### Crystals of four elements: density, band gap and volume per atom from calculation

The table lists the calculated density, band gap and volume per atom of 9 crystals of four elements, obtained at the r2SCAN level with the unnamed plane-wave code.

| crystal | density (g/cm³) | band gap (eV) | volume per atom (Å³) |
|---|---|---|---|
| Cs3SnPb2Br9 (P-3m1) | 4.4 | 1.52 | 41.086 |
| Si5GeSnPb (Cm) | 4.6 | 0.00 | 24.192 |
| Al6GaInAs8 (Imm2) | 4.2 | 1.45 | 23.508 |
| Cu2SiSnP4 (I-4) | 4.3 | 0.00 | 19.314 |
| Cu3AgSO (R3m) | 5.8 | 1.37 | 16.471 |
| HfTaV2Ge2 (P4mm) | 10.7 | 0.00 | 15.732 |
| Pd2Pt2SiGe (P-6m2) | 13.3 | 0.00 | 14.647 |
| Ba3ZrRu2O9 (P-3m1) | 7.0 | 0.00 | 13.460 |
| TiTa2NbC4 (I-4m2) | 10.5 | 0.00 | 10.919 |

Where the volume per atom was larger, the density was usually lower. The tendency did not hold for Cs3SnPb2Br9 and Al6GaInAs8. Although Cs3SnPb2Br9 had the larger volume per atom, 41.086 Å³ against 23.508 Å³, its density was higher (4.4 g/cm³ against 4.2 g/cm³). Although Cs3SnPb2Br9 had the larger volume per atom, it was still the denser of the two. Its atoms were heavier on average, at 110 u compared with 59 u for Al6GaInAs8, and density is simply mean atomic mass over volume per atom. The highest density belonged to Pd2Pt2SiGe (13.3 g/cm³), the lowest to Al6GaInAs8 (4.2 g/cm³).